**Crystals of space group Imm2 compared by formation energy and density of states near the Fermi level**

Using PBEsol in Quantum ESPRESSO, we obtained the formation energy and density of states near the Fermi level of 11 crystals of space group Imm2. The table shows them. The mean atomic mass is not a calculated result. It follows from the formula.

| crystal | formation energy (eV/atom) | DOS within 0.2 eV of the Fermi level (states/eV per atom) | mean atomic mass (u) |
|---|---|---|---|
| LiIr3 | -0.1307 | 0.71 | 146 |
| MnPtTe2 | -0.0910 | 0.60 | 126 |
| HfMo4CN4 | -0.6017 | 0.51 | 63 |
| ZrHfW2Mo2 | -0.1467 | 0.48 | 138 |
| Ti2WCN2 | -1.1643 | 0.40 | 53 |
| Hf3SiO4 | -2.1509 | 0.40 | 78 |
| Zr3SiO4 | -2.2177 | 0.34 | 46 |
| Zr2NbCN2 | -1.4548 | 0.33 | 53 |
| GeSnPb4C4 | 1.1811 | 0.16 | 107 |
| GeSn3C2 | 0.6662 | 0.10 | 75 |
| Ga5As4N | -0.2434 | 0.03 | 66 |

For formation energy, GeSnPb4C4 stands at the top with 1.1811 eV/atom. Zr3SiO4 stands at the bottom with -2.2177 eV/atom. Crystals with a higher formation energy tend to have a higher mean atomic mass. HfMo4CN4 and Hf3SiO4 go against this trend. The formation energy of HfMo4CN4 is higher (-0.6017 eV/atom against -2.1509 eV/atom). Yet its mean atomic mass is lower: 63 u against 78 u. The mean formation energy is -1.2731 eV/atom among the 3 crystals that contain zirconium and -0.3168 eV/atom among the remaining ones.

These calculations do not show whether all of these crystals can be made. Some exist only on paper.